### Band gaps across crystals of space group Cm

This entry collects band gaps of 6 crystals of space group Cm. We calculated everything with HSEsol, using VASP 6.6.1. The crystal structures were relaxed beforehand with r2SCAN. Mean atomic mass is worked out from the formula, not computed in the runs.

<table>
<tr><th>crystal</th><th>band gap (eV)</th><th>mean atomic mass (u)</th></tr>
<tr><td>Ga3AlN4</td><td>3.7</td><td>37</td></tr>
<tr><td>Ti4Pb2ClO9F</td><td>3.5</td><td>47</td></tr>
<tr><td>Lu2AlGaO6</td><td>5.0</td><td>54</td></tr>
<tr><td>Lu2TiNbO7</td><td>1.1</td><td>55</td></tr>
<tr><td>GaIn3Sb2As2</td><td>0.0</td><td>101</td></tr>
<tr><td>Zn2CdHg3Te6</td><td>0.7</td><td>134</td></tr>
</table>

The band gap runs from 0.0 eV for GaIn3Sb2As2 up to 5.0 eV for Lu2AlGaO6. There is a general tendency for a higher mean atomic mass to come with a smaller band gap. Not every pair follows it. For Lu2AlGaO6 the mean atomic mass is 54 u and for Ga3AlN4 it is 37 u, but the band gap of Lu2AlGaO6 (5.0 eV) is larger than that of Ga3AlN4 (3.7 eV). On average, the band gap is 3.2 eV for the 3 crystals that contain oxygen and 1.5 eV for the others.